Take 13 crystals that contain oxygen. Their degree of spin polarisation near the Fermi level, density of states near the Fermi level and maximum atomic spin moment were worked out with r2SCAN+rVV10 in VASP, and that is what the table shows. We didn't calculate the mean atomic mass. You can read it off the chemical formula.

| crystal | degree of spin polarisation (%) | DOS within 0.2 eV of the Fermi level (states/eV per atom) | max. spin moment of an atom (μB) | mean atomic mass (u) |
|---|---|---|---|---|
| TiTaO4 (R-3m) | 99.8 | 0.70 | 0.9 | 48.80 |
| Ga2Fe2O5 (P-3m1) | 86.5 | 0.26 | 3.7 | 36.79 |
| V2O3 (R-3c) | 100.0 | 0.52 | 1.9 | 29.98 |
| FeO (rock salt) | 99.9 | 0.60 | 3.7 | 35.92 |
| NbVO4 (I-4m2) | 84.1 | 0.29 | 1.8 | 34.64 |
| CuO2 (Fmmm) | 96.4 | 0.56 | 0.4 | 31.85 |
| SrFeO2 (P4/mmm) | 62.6 | 0.29 | 3.4 | 43.87 |
| NbFePb2O6 (P4/mmm) | 60.6 | 0.12 | 4.1 | 65.91 |
| Ba2NbFeO6 (P4/mmm) | 52.9 | 0.14 | 4.0 | 51.94 |
| BiFeO3 (cubic perovskite) | 44.4 | 0.40 | 3.6 | 62.56 |
| VO2 (rutile) | 100.0 | 0.45 | 1.1 | 27.65 |
| CoO (rock salt) | 99.2 | 1.80 | 2.7 | 37.47 |
| VO2 (fluorite) | 100.0 | 0.60 | 1.2 | 27.65 |

If you run down the column, CoO has the highest density of states near the Fermi level at 1.80 states/eV per atom, and NbFePb2O6 has the lowest at 0.12 states/eV per atom. There is a tendency here: where the density of states near the Fermi level is higher, the degree of spin polarisation near the Fermi level is usually higher too.

The tendency does not hold for every pair. CoO has the higher density of states near the Fermi level (1.80 states/eV per atom against 0.52 states/eV per atom for V2O3), yet its degree of spin polarisation near the Fermi level of 99.2 % is lower than that of V2O3, at 100.0 %. The 3 crystals that contain niobium have a mean density of states near the Fermi level of 0.18 states/eV per atom, while the others average 0.62 states/eV per atom.